Computed change in volume per atom, distance to the site's neighbours and maximum atomic spin moment for point defects in crystals that contain sulfur

This memo covers 9 point defects in crystals that contain sulfur. Their change in volume per atom, distance to the site's neighbours and maximum atomic spin moment come from rVV10 calculations run in the unnamed code and are given in the table that follows.

```
crystal  crystal structure                      defect  change in volume (%)  mean distance to neighbours (Å)  max. spin moment of an atom (μB)
Bi2Te2S               R-3m  Si-doped, cell of 35 atoms                  -1.4                            2.986                              0.18
SnS2                P6_3mc   B-doped, cell of 24 atoms                  -1.0                            2.745                              0.26
HfS2             CdI2 type  Au-doped, cell of 27 atoms                  -0.2                            2.587                              0.22
VMoTe3S               P3m1  Br-doped, cell of 24 atoms                  -1.1                            2.584                              0.69
Sb2S3                 Pnma  Mo-doped, cell of 40 atoms                  -0.9                            2.505                              1.88
VPt3S8               P-3m1  Ta-doped, cell of 36 atoms                   1.6                            2.490                              1.23
NbS2             CdI2 type   V-doped, cell of 27 atoms                  -0.4                            2.454                              1.34
WS2               P6_3/mmc  Fe-doped, cell of 24 atoms                  -0.4                            2.372                              1.77
SiS2             CdI2 type  Fe-doped, cell of 27 atoms                  -0.7                            2.320                              1.73
```

In most rows, a larger distance to the site's neighbours is paired with a smaller maximum atomic spin moment. Treat this as a tendency, not a rule. A counterexample: Mo-doped Sb2S3 (distance to the site's neighbours 2.505 Å, maximum atomic spin moment 1.88 μB) and V-doped NbS2 (distance to the site's neighbours 2.454 Å, maximum atomic spin moment 1.34 μB). The distance to the site's neighbours of Mo-doped Sb2S3 is larger, yet its maximum atomic spin moment is larger.